7 crystals of space group P4/nmm that contain nitrogen are listed below with their effective hole mass and volume per atom. All values were calculated with r2SCAN in VASP.

| crystal | hole mass (mₑ) | volume per atom (Å³) |
|---|---|---|
| YScN2 | 0.370 | 13.172 |
| ScInN2 | 0.509 | 12.090 |
| CaHfN2 | 0.640 | 15.663 |
| HfPbN2 | 0.281 | 16.061 |
| BaZrN2 | 0.541 | 18.268 |
| YAlN2 | 0.437 | 11.994 |
| ZrPbN2 | 0.288 | 16.449 |

No trend links the volume per atom to the effective hole mass among the listed crystals. BaZrN2 has the largest volume per atom in the table (18.268 Å³), and YAlN2 has the smallest volume per atom (11.994 Å³).